Here I collect 7 films that contain gallium and give their electron affinity, ionisation energy and band gap, each calculated with LDA using CP2K.

| crystal | crystal structure | film | electron affinity (eV) | ionisation energy (eV) | band gap (eV) |
|---|---|---|---|---|---|
| AlGaPN(11-20) | R3m | 3.5 Å | 3.49 | 6.1 | 2.56 |
| GaAgSe2(110) | I-42d | 4.2 Å | 3.91 | 6.1 | 2.15 |
| Ga2S3(010) | Cc | 9.5 Å | 4.29 | 6.1 | 1.78 |
| Sc2Al4Ga3N9(010) | – | 14 Å, Sc at the surface | 2.15 | 3.6 | 1.47 |
| GaInSb2(11-20) | P3m1 | 4.5 Å | 3.96 | 5.2 | 1.24 |
| GaAlP2(100) | P-4m2 | 17.3 Å | 4.65 | 5.6 | 0.94 |
| AlGa2As3(010) | Imm2 | 6.0 Å | 5.13 | 5.3 | 0.16 |

Crystals with a larger electron affinity mostly have a smaller band gap. GaAgSe2(110) and Sc2Al4Ga3N9(010) go against this: with 3.91 eV against 2.15 eV, GaAgSe2(110) has the larger electron affinity, while its band gap (2.15 eV) is larger than that of Sc2Al4Ga3N9(010) (1.47 eV). Of all the crystals here, AlGa2As3(010) has the largest electron affinity (5.13 eV), while Sc2Al4Ga3N9(010) has the smallest (2.15 eV).